# Point defects in crystals that contain zinc: density of states near the Fermi level and maximum atomic spin moment

Below are 7 point defects in crystals that contain zinc. For each, the density of states near the Fermi level and maximum atomic spin moment are given. The values come from PBEsol calculations in Quantum ESPRESSO.

```
crystal    crystal structure                                                       defect  DOS within 0.4 eV of the Fermi level (states/eV per atom)  max. spin moment of an atom (μB)
ZnNi3             Cu3Au type                                                     12.5% Cu                                                      1.251                              0.44
MnZn               CsCl type                                 Zn vacancy, cell of 31 atoms                                                      0.622                              2.88
Mn2ZnTe3               P-3m1  Mn-on-Te antisite (next to 3 Mn and 3 Zn), cell of 24 atoms                                                      0.613                              3.70
Mn2ZnS4               spinel                                   Ga-doped, cell of 28 atoms                                                      0.582                              1.86
Zn2CdCuO4               P3m1                                                      6.25% F                                                      0.351                              0.00
ZnCu               CsCl type                                                     12.5% Fe                                                      0.263                              2.11
Mg2ZnCuO4              P-6m2                                 Zn vacancy, cell of 31 atoms                                                      0.247                              0.49
```

The Mn-on-Te antisite in Mn2ZnTe3 has the largest maximum atomic spin moment in the table, 3.70 μB. Zn2CdCuO4 with 6.25% F has the smallest maximum atomic spin moment, 0.00 μB. No consistent relation between the density of states near the Fermi level and the maximum atomic spin moment appears in this set. Split the table. The 3 crystals that contain manganese average 2.81 μB in maximum atomic spin moment. The others average 0.76 μB.